## Table of surface energy and band gap for films that contain indium

All values in the following table come from PBEsol calculations in GPAW 26.7.0 and give the surface energy and band gap of 10 films that contain indium.

```
crystal          crystal structure    film  surface energy (J/m²)  band gap (eV)
InAuTe2(11-20)                 R3m   4.5 Å                    0.2           1.36
InTe(110)                     C2/m   8.3 Å                    0.2           0.40
GaInSbP(11-20)                P3m1   6.3 Å                    0.4           0.26
InCd3(010)                    Immm   5.5 Å                    0.4           0.00
Al2GaInSb4(010)                 Cm   6.6 Å                    0.6           0.00
In3Sb2As(11-20)              P-3m1   6.2 Å                    0.6           0.00
In2Au(111)            antifluorite  11.3 Å                    0.7           0.00
InPdSn2(11-20)               P-3m1   6.7 Å                    0.8           0.00
InAu3(100)                  I4/mmm   4.1 Å                    1.0           0.00
ScInN2(11-20)                 P3m1   3.5 Å                    1.4           1.57
```

Knowing the surface energy of a crystal here does not tell you much about its band gap, since the two are not related in any obvious way.